## A table of calculated formation energy, volume per atom and density for crystals of space group P2/m

Calculations with PBEsol in Quantum ESPRESSO 7.5 gave the formation energy, volume per atom and density for 9 crystals of space group P2/m, which are tabulated below.

| crystal | formation energy (eV/atom) | volume per atom (Å³) | density (g/cm³) |
|---|---|---|---|
| BaSrCa2F8 | -3.9062 | 15.477 | 4.09 |
| CrWMoO9 | -1.7845 | 14.120 | 4.66 |
| Y6ScAlN8 | -1.7323 | 13.197 | 5.64 |
| La4H3N3 | -1.0948 | 16.813 | 5.93 |
| GaCd4CuO6 | -1.0332 | 11.999 | 7.83 |
| Ti3TaNb2C6 | -0.8312 | 10.464 | 7.70 |
| InCu7O4 | -0.4040 | 13.662 | 6.32 |
| NiPdTe2Se2 | -0.2873 | 20.867 | 7.67 |
| Cu2AgRh | 0.1656 | 13.348 | 10.51 |

The formation energy tended to rise with the density. The tendency did not hold for GaCd4CuO6 compared with InCu7O4: with a higher density (7.83 g/cm³ against 6.32 g/cm³), GaCd4CuO6 had a lower formation energy, -1.0332 eV/atom against -0.4040 eV/atom.

The mean formation energy was -0.4239 eV/atom among the 3 crystals that contain copper and -1.6060 eV/atom among the others. The formation energy ranged from -3.9062 eV/atom for BaSrCa2F8 to 0.1656 eV/atom for Cu2AgRh.